The maximum shift of a host atom and outward shift of the neighbours of point defects in crystals that contain gallium

We collect here the maximum shift of a host atom and outward shift of the neighbours of 13 point defects in crystals that contain gallium. GFN1-xTB calculations in tblite provide every value.

<table>
<tr><th>crystal</th><th>crystal structure</th><th>defect</th><th>max. shift of a host atom (Å)</th><th>mean outward shift of neighbours (Å)</th></tr>
<tr><td>GaIn4As2P3</td><td>R3m</td><td>P-on-As antisite (next to 4 In), cell of 30 atoms</td><td>0.06</td><td>-0.05</td></tr>
<tr><td>Al6GaAs2P5</td><td>R3m</td><td>As-on-P antisite (site 1 of 5), cell of 42 atoms</td><td>0.06</td><td>0.05</td></tr>
<tr><td>GaAl3As4</td><td>Amm2</td><td>Al-on-Ga antisite, cell of 64 atoms</td><td>0.07</td><td>-0.07</td></tr>
<tr><td>Al5GaAs3P3</td><td>P3m1</td><td>P-on-Ga antisite, cell of 48 atoms</td><td>0.14</td><td>-0.01</td></tr>
<tr><td>Ga4InP5</td><td>Imm2</td><td>In-on-Ga antisite (site 2 of 2), cell of 30 atoms</td><td>0.17</td><td>0.16</td></tr>
<tr><td>Al2Ga2SbAs3</td><td>R3m</td><td>Ga vacancy (next to 4 As), cell of 31 atoms</td><td>0.18</td><td>-0.16</td></tr>
<tr><td>Al2Ga2As3P</td><td>P-4m2</td><td>Ga vacancy, +0.5% biaxial strain in the (001) plane, cell of 31 atoms</td><td>0.19</td><td>-0.18</td></tr>
<tr><td>Al2GaInP4</td><td>Pm</td><td>P-on-Ga antisite, cell of 32 atoms</td><td>0.27</td><td>-0.03</td></tr>
<tr><td>GaAlAs2</td><td>Cm</td><td>As-on-Ga antisite (site 3 of 3), cell of 36 atoms</td><td>0.45</td><td>0.06</td></tr>
<tr><td>AlGa5As4P2</td><td>R3</td><td>P vacancy (next to 4 Ga), cell of 23 atoms</td><td>0.68</td><td>-0.37</td></tr>
<tr><td>Al2Ga2InAs5</td><td>R3m</td><td>As vacancy (next to 4 Ga), cell of 29 atoms</td><td>0.76</td><td>-0.38</td></tr>
<tr><td>Ga6SbAs5</td><td>Cm</td><td>As vacancy (site 5 of 5), cell of 23 atoms</td><td>0.81</td><td>-0.29</td></tr>
<tr><td>Al2GaAs3</td><td>Imm2</td><td>As vacancy (next to 3 Al and 1 Ga), cell of 29 atoms</td><td>0.89</td><td>-0.45</td></tr>
</table>

Of all entries, the In-on-Ga antisite in Ga4InP5 shows the largest outward shift of the neighbours (0.16 Å), while the As vacancy in Al2GaAs3 shows the smallest (-0.45 Å). On the whole, the outward shift of the neighbours falls as the maximum shift of a host atom rises: where the maximum shift of a host atom is larger, the outward shift of the neighbours is mostly smaller. The As-on-Ga antisite in GaAlAs2 and the Al-on-Ga antisite in GaAl3As4 run against this trend: the As-on-Ga antisite in GaAlAs2 has the larger maximum shift of a host atom (0.45 Å against 0.07 Å), yet its outward shift of the neighbours is larger, 0.06 Å against -0.07 Å.